The volume per atom and density of crystals that contain tantalum from calculation

We calculated the volume per atom and density of 9 crystals that contain tantalum with PBE, using VASP, and collected the results in the table below. Values of the mean atomic mass were taken from the formula of each crystal rather than from the calculations.

| crystal | structure | mean atomic mass (u) | volume per atom (Å³) | density (g/cm³) |
|---|---|---|---|---|
| LuTa2 | cubic Laves | 178.96 | 21.9 | 13.6 |
| Ta2Ru | antifluorite | 154.32 | 19.5 | 13.1 |
| Ta2Au | I4/mcm | 186.29 | 18.4 | 16.8 |
| Ta6Mo | R-3m | 168.81 | 17.9 | 15.7 |
| TaPtGe4 | Cm | 111.09 | 17.8 | 10.4 |
| Ta5Cu | P-6m2 | 161.38 | 17.7 | 15.1 |
| Ta4Ge3 | P6/mmm | 134.53 | 16.8 | 13.3 |
| TaSi6 | R-3m | 49.92 | 15.2 | 5.5 |
| Ta2SiO3 | R3m | 73.00 | 13.5 | 9.0 |

In general, a higher mean atomic mass went together with a larger volume per atom, although not in every case. One deviation concerned Ta6Mo and Ta2Ru. Although Ta6Mo had the higher mean atomic mass, with 168.81 u against 154.32 u, its volume per atom (17.9 Å³) was smaller than that of Ta2Ru (19.5 Å³). Among these crystals, the volume per atom was largest for LuTa2, with 21.9 Å³, and smallest for Ta2SiO3, with 13.5 Å³.